Poisson's ratio and birefringence of crystals that contain oxygen

Calculated values of Poisson's ratio and birefringence for 13 crystals that contain oxygen follow. All runs used LDA in VASP.

```
crystal                    Poisson's ratio  birefringence, extraordinary less ordinary index
MgHf2ZnO6 (R3)                      0.3319                                            -0.136
SnPbBi2O6 (R3)                      0.4096                                            -0.104
YSc2InO6 (R3)                       0.3178                                            -0.083
AlInO3 (R32)                        0.3068                                            -0.077
ScInO3 (R3c)                        0.3282                                            -0.070
YAlO3 (R-3)                         0.3292                                            -0.041
Al3InO6 (R3)                        0.2703                                            -0.028
SrZrO3 (cubic perovskite)           0.2644                                             0.000
Ba4Zr3HfO12 (Im-3m)                 0.2492                                             0.000
CaO (rock salt)                     0.2225                                             0.000
MgO (zinc blende)                   0.3392                                             0.000
SrZr2PbO6 (Fm-3m)                   0.2819                                             0.000
BaSnO3 (cubic perovskite)           0.2424                                             0.000
```

As a rule, a higher Poisson's ratio goes with a lower birefringence in this table. Compare MgO and AlInO3: the Poisson's ratio is 0.3392 against 0.3068, the birefringence 0.000 against -0.077, so MgO combines a higher Poisson's ratio with a birefringence that is higher. The birefringence averages 0.000 over the 3 crystals that contain zirconium and -0.054 over all others.

Some of these crystals exist only on paper, and calculations of this kind cannot show whether all of them can be made.